## Results: degree of spin polarisation near the Fermi level, density of states near the Fermi level and maximum atomic spin moment of crystals that contain palladium

For 12 crystals that contain palladium, we calculated the degree of spin polarisation near the Fermi level, density of states near the Fermi level and maximum atomic spin moment with PBEsol in GPAW, and the results are collected below.

```
crystal            degree of spin polarisation (%)  DOS within 0.2 eV of the Fermi level (states/eV per atom)  max. spin moment of an atom (μB)
Ni3Pd (Pmmn)                                  82.6                                                        1.9                             0.738
Co2AgPd (P2/m)                                73.5                                                        1.2                             1.827
Co5Pd3 (C2/m)                                 72.5                                                        1.0                             1.869
CoNiPd2 (Pmmm)                                71.0                                                        1.2                             1.952
FeCo2Pd (I4/mmm)                              68.4                                                        1.0                             2.693
Fe2Co3Pd3 (Fmmm)                              67.5                                                        0.8                             2.853
FePd (P-3m1)                                  67.3                                                        1.0                             2.781
CoCuPd (P-3m1)                                61.4                                                        0.9                             1.759
Co2Pd (P-3m1)                                 58.8                                                        0.8                             1.789
Fe4Co3Pd (P4/mmm)                             57.1                                                        0.7                             2.817
Ni2PdPt2 (Imm2)                               51.9                                                        1.6                             0.831
MnPd2Sb (Heusler)                             14.0                                                        0.4                             3.803
```

The maximum atomic spin moment is largest for MnPd2Sb and smallest for Ni3Pd, at 3.803 μB and 0.738 μB respectively. A higher density of states near the Fermi level tends to go with a smaller maximum atomic spin moment, although not in every case. One exception is CoNiPd2 against CoCuPd: CoNiPd2 has the higher density of states near the Fermi level (1.2 states/eV per atom against 0.9 states/eV per atom), yet its maximum atomic spin moment is larger, at 1.952 μB compared with 1.759 μB. Averaged over the 3 entries that contain nickel, the maximum atomic spin moment comes to 1.174 μB, against 2.466 μB for the remaining crystals.